# Density and mean nearest-neighbour distance of crystals that contain nickel

I run PET-OMat-S calculations in UPET for 10 crystals that contain nickel, and the table shows the resulting density and mean nearest-neighbour distance. I include the mean atomic mass for comparison, but it comes straight from the formula, not from the calculations.

```
crystal     structure  mean atomic mass (u)  density (g/cm³)  mean nearest-neighbour distance (Å)
CaNi2As2       I4/mmm                  61.5              6.1                                2.524
InNi4Bi         F-43m                  93.1             10.4                                2.645
Ti3Ni4            R-3                  54.1              6.9                                2.445
AlGaNi6        P4/mmm                  56.1              8.2                                2.516
Al2Co2NiCu      P-4m2                  49.0              5.7                                2.374
Ti5NiGeSn        Amm2                  61.2              6.2                                2.644
NiPtF6            R-3                  46.0              6.0                                1.977
Ni2Cu3           Immm                  61.6              9.1                                2.479
NiS2             Pa-3                  40.9              4.6                                2.176
InNi        CsCl type                  86.8              9.2                                2.726
```

- The density is highest for InNi4Bi, at 10.4 g/cm³, and lowest for NiS2, at 4.6 g/cm³.
- The mean atomic mass and the density mostly go together. A higher mean atomic mass usually comes with a higher density.
- Compare CaNi2As2 with Ti3Ni4. The mean atomic mass is 61.5 u for CaNi2As2 and 54.1 u for Ti3Ni4. The density is 6.1 g/cm³ and 6.9 g/cm³. So CaNi2As2 has the higher mean atomic mass and yet the lower density.
- Although CaNi2As2 has heavier atoms than Ti3Ni4, it is the less dense of the two. Its volume per atom is 16.668 Å³ compared with 13.102 Å³, and that outweighs the extra mass.
- Compare Ti5NiGeSn and Ni2Cu3. Their mean atomic mass is nearly equal, 61.2 u against 61.6 u, yet the density is 6.2 g/cm³ for the one and 9.1 g/cm³ for the other.